A comparison of density, volume per atom and band gap among crystals of four elements

The table below lists the density, volume per atom and band gap of 21 crystals of four elements, calculated with HSE12s in the unnamed code. Keep in mind that the mean atomic mass is taken from the formula and is not an output of the calculations. A calculation of this type does not establish that a crystal can be made, and several of the crystals here exist only on paper.

| crystal | density (g/cm³) | mean atomic mass (u) | volume per atom (Å³) | band gap (eV) |
|---|---|---|---|---|
| CdAu2SnTe4 (I-42m) | 7.1 | 142 | 33.2 | 0.0 |
| CdAu2GeTe4 (I-42m) | 7.2 | 136 | 31.6 | 0.0 |
| CdAu2SiTe4 (I-42m) | 7.0 | 131 | 30.8 | 0.4 |
| Cu4SiGeTe6 (Cm) | 5.8 | 93 | 26.9 | 0.0 |
| Ga2Cu2Te3S (C2) | 5.6 | 85 | 25.3 | 1.7 |
| Mg2HfGeSe6 (R3) | 5.5 | 77 | 23.3 | 0.7 |
| Mg2GeSnSe6 (R3) | 5.1 | 71 | 23.2 | 0.8 |
| CaCuAuSn2 (P2/m) | 7.7 | 108 | 23.2 | 0.0 |
| GaCuTeS (Cc) | 5.3 | 73 | 23.1 | 1.9 |
| Mg2TiGeSe6 (R3) | 4.8 | 64 | 22.3 | 0.5 |
| Mg2SiGeSe6 (R3) | 4.8 | 62 | 21.6 | 1.1 |
| Ga2Cu2TeS3 (C2) | 4.8 | 61 | 21.0 | 2.1 |
| In8CoCuPd2 (I4/mmm) | 8.3 | 104 | 21.0 | 0.0 |
| AlGaW2S8 (Cm) | 5.2 | 60 | 19.1 | 0.5 |
| BaYFe2O5 (P4/mmm) | 6.1 | 46 | 12.7 | 0.0 |
| SrYFe2O5 (P4/mmm) | 5.5 | 41 | 12.2 | 0.0 |
| CaYFe2O5 (P4/mmm) | 4.9 | 36 | 12.0 | 0.0 |
| Ga4CN2O (I-42m) | 6.0 | 42 | 11.6 | 2.9 |
| AlGaAu2O4 (R-3m) | 10.1 | 69 | 11.4 | 1.6 |
| Al4CN2O (I-42m) | 3.2 | 20 | 10.6 | 3.1 |
| AlGaCu2O4 (R-3m) | 5.8 | 36 | 10.3 | 3.3 |

The volume per atom ranges from 10.3 Å³ for AlGaCu2O4 to 33.2 Å³ for CdAu2SnTe4. On the whole, the higher the mean atomic mass, the larger the volume per atom. Compare In8CoCuPd2 and Mg2GeSnSe6. The mean atomic mass of In8CoCuPd2 (104 u) is higher than that of Mg2GeSnSe6 (71 u), but the volume per atom of In8CoCuPd2 (21.0 Å³) is smaller than that of Mg2GeSnSe6 (23.2 Å³). Likewise, AlGaAu2O4 has a higher mean atomic mass than AlGaW2S8 (69 u and 60 u), and yet the volume per atom is smaller for AlGaAu2O4, with 11.4 Å³ as opposed to 19.1 Å³ for AlGaW2S8. The volume per atom grows steadily as we move down the group in CdAu2SiTe4 30.8 Å³, CdAu2GeTe4 31.6 Å³, CdAu2SnTe4 33.2 Å³. Mean volume per atom: 31.9 Å³ for the 3 crystals that contain cadmium, 18.4 Å³ for all others.